Crystals of space group I-4m2 that contain germanium, calculated volume per atom, Young's modulus, elastic constant C12 and minimum optical phonon frequency

Below are volume per atom, Young's modulus, elastic constant C12 and minimum optical phonon frequency of 17 crystals of space group I-4m2 that contain germanium. All values come from PET-OMat-S calculations in UPET.

```
crystal      volume per atom (Å³)  Young's modulus (GPa)  C12 (GPa)  min. optical phonon at Γ (cm⁻¹)
Si6GeC7                     10.71                 408.73         19                           145.63
Si5Ge                       20.89                 141.35         26                           118.76
LaMnCrGe2                   18.91                 128.42         42                           118.01
PdPtGe                      17.00                 107.65        149                           113.64
LaCoNiGe2                   17.48                 125.83         64                            97.15
LaCoAgGe2                   19.44                 119.06         56                            82.30
LaCoCuGe2                   17.89                 130.67         55                            81.00
Si7Ge3                      21.32                 134.69         23                            76.97
Si5Ge2C3                    14.13                 109.16         82                            69.78
GeSn3C2                     20.39                 101.81         55                            69.15
LaCoAuGe2                   19.44                 125.66         58                            65.26
SiGe9                       23.53                 105.82         14                            62.39
Si2Ge3Sn                    24.38                  95.36         22                            61.90
Ni3Pt3Si2Ge                 14.67                 134.27        159                            61.72
SrZnPdGe2                   20.35                  75.85         26                            45.39
Ge3SnPb2                    32.29                  55.33         17                            35.42
Ge5Sn2Pb3                   32.09                  55.65         17                            31.84
```

Si6GeC7 has the highest Young's modulus in the table, 408.73 GPa. The lowest Young's modulus, 55.33 GPa, belongs to Ge3SnPb2. In most cases, the Young's modulus increases as the minimum optical phonon frequency does. An exception: the minimum optical phonon frequency of PdPtGe is higher than that of Ni3Pt3Si2Ge (113.64 cm⁻¹ against 61.72 cm⁻¹), whereas its Young's modulus is lower (107.65 GPa against 134.27 GPa). The mean Young's modulus is 206.57 GPa for the 3 crystals that contain carbon and 109.69 GPa for the remainder.